Calculated maximum atomic spin moment and gap between filled and empty levels of cobalt-doped crystals that contain oxygen

For 12 cobalt-doped crystals that contain oxygen we computed the maximum atomic spin moment and gap between filled and empty levels at the PBEsol level in the unnamed code. The results are given in the following table.

```
crystal   crystal structure                      defect  max. spin moment of an atom (μB)  gap between filled and empty levels (eV)
ZnAl2O4              spinel  Co-doped, cell of 28 atoms                               2.4                                      1.04
LiO                P6_3/mmc  Co-doped, cell of 72 atoms                               1.7                                      0.59
KAgO                 I4/mmm  Co-doped, cell of 36 atoms                               1.6                                      0.47
MgAl2O4                Cmcm  Co-doped, cell of 70 atoms                               2.8                                      0.23
Bi2SeO2              I4/mmm  Co-doped, cell of 25 atoms                               1.4                                      0.20
LiAlO2             P4_12_12  Co-doped, cell of 32 atoms                               2.6                                      0.10
GeO2                   Pbcn  Co-doped, cell of 24 atoms                               0.6                                      0.08
LiTaO3                  R3c  Co-doped, cell of 40 atoms                               1.1                                      0.00
BaNiO3               P6_3mc  Co-doped, cell of 30 atoms                               0.6                                      0.00
BiFeO3                  R3c  Co-doped, cell of 30 atoms                               3.4                                      0.00
AlGaO3                  R-3  Co-doped, cell of 40 atoms                               2.8                                      0.00
CsLiMoO4              F-43m  Co-doped, cell of 28 atoms                               1.8                                      0.00
```

The maximum atomic spin moment does not follow the gap between filled and empty levels in any obvious way here.